This table collects calculated density, bulk modulus and shear modulus for 10 crystals that contain magnesium, obtained with PET-OMat-S as implemented in UPET.

| crystal | density (g/cm³) | bulk modulus (GPa) | shear modulus (GPa) |
|---|---|---|---|
| Mg5SeS4 (R3m) | 2.3 | 52.1 | 18 |
| Mg8SiGe3 (Pm-3m) | 2.8 | 55.9 | 40 |
| MgBe3Se2S2 (R3m) | 3.2 | 68.5 | 35 |
| Mg3Zn2Se2S3 (Cm) | 3.3 | 54.8 | 22 |
| MgCdS2 (P-4m2) | 3.4 | 53.8 | 18 |
| Mg4CdO5 (Cm) | 3.7 | 107.7 | 43 |
| MgScGaSnN4 (Pm) | 4.7 | 129.3 | 59 |
| Mg2CrMoN4 (P-3m1) | 5.7 | 231.4 | 178 |
| La3Mg3GaTl2 (P-6) | 6.4 | 45.9 | 29 |
| Mg2InAu (Pmm2) | 7.1 | 53.9 | 14 |

Among these crystals, the highest density belongs to Mg2InAu, at 7.1 g/cm³, and the lowest to Mg5SeS4, at 2.3 g/cm³. In this set of crystals, the bulk modulus does not follow the density in any clear way. Split by whether they contain sulfur, the crystals give mean values of density of 3.0 g/cm³ for the 4 that do and 5.1 g/cm³ for those that do not.